### Crystals that contain barium compared by transverse speed of sound and longitudinal speed of sound

Below you'll find transverse speed of sound and longitudinal speed of sound for 11 crystals that contain barium. These are calculated values (MACE-MPA-0, run in MACE). The mean atomic mass isn't a calculated result. It follows directly from the formula.

| crystal | structure | mean atomic mass (u) | transverse speed of sound (km/s) | longitudinal speed of sound (km/s) |
|---|---|---|---|---|
| BaTaPO2 | P4/mmm | 76 | 2.919 | 5.3 |
| Ba2HfPbO6 | P4/mmm | 76 | 2.972 | 5.2 |
| BaSrPb2O6 | P4/mmm | 74 | 2.628 | 4.8 |
| Ba3FeN3 | P6_3/m | 73 | 2.105 | 3.8 |
| BaCd3O4 | Pm-3m | 67 | 2.617 | 5.0 |
| Ba2TaRuO6 | P4/mmm | 65 | 3.039 | 5.7 |
| BaZr2PbO6 | P4/mmm | 62 | 3.358 | 6.2 |
| Ba4TiNbSn2O12 | I4/mmm | 56 | 3.635 | 6.1 |
| BaH2 | Pnma | 46 | 2.002 | 3.7 |
| BaSrZrTiO6 | Pmmm | 46 | 4.021 | 7.1 |
| BaSrAs4O12 | P2/m | 40 | 3.269 | 6.0 |

Going up in longitudinal speed of sound, the transverse speed of sound mostly goes up as well: a higher longitudinal speed of sound tends to come with a higher transverse speed of sound. A case that breaks the pattern is BaTaPO2. Its longitudinal speed of sound is higher than that of Ba2HfPbO6 (5.3 km/s vs. 5.2 km/s), and still its transverse speed of sound is lower, 2.919 km/s against 2.972 km/s for Ba2HfPbO6.